### Reading a table of minimum direct gaps for crystals that contain oxygen

We calculated the minimum direct gaps of 13 crystals that contain oxygen with BLYP, running the calculations in Quantum ESPRESSO. The table gathers the results. Before these calculations, the crystal structures had been relaxed with a different method, PBE. Note the difference in origin: the mean atomic mass follows from the formula, not from the calculations.

```
crystal                    minimum direct gap (eV)  mean atomic mass (u)
Lu2SiGeO7 (Pm)                                4.13                  51.1
LuYSi2O7 (C2/m)                               4.96                  39.3
WSnO5 (Pmn2_1)                                1.30                  54.6
MgGeO3 (R32)                                  2.90                  29.0
AlGaO3 (R3c)                                  3.80                  28.9
LaAlO3 (cubic perovskite)                     3.81                  42.8
BiVO4 (I4_1/amd)                              2.73                  54.0
GeSnO4 (F-43m)                                1.79                  42.6
KSrHfBiO6 (F-43m)                             1.34                  61.0
Li3AlMo2As2O14 (P-1)                          2.84                  27.9
YAlSi2O7 (C2/m)                               5.00                  25.8
TiGeO4 (F-43m)                                4.30                  30.7
WO3 (P4/nmm)                                  0.66                  58.0
```

- Of all the crystals listed, YAlSi2O7 has the largest minimum direct gap and WO3 the smallest minimum direct gap, with 5.00 eV and 0.66 eV.
- A crystal with a larger minimum direct gap will, more often than not, have a lower mean atomic mass.
- Lu2SiGeO7 and Li3AlMo2As2O14 run against this tendency. Lu2SiGeO7 has the larger minimum direct gap of the two (4.13 eV and 2.84 eV), while its mean atomic mass is higher (51.1 u and 27.9 u).
- A second case worth looking at involves LuYSi2O7 and AlGaO3. Here LuYSi2O7 has the larger minimum direct gap, with 4.96 eV against 3.80 eV for AlGaO3. Its mean atomic mass, however, is higher, at 39.3 u compared with 28.9 u for AlGaO3.
- The 3 crystals that contain silicon have a mean minimum direct gap of 4.70 eV. For the others the mean is 2.55 eV.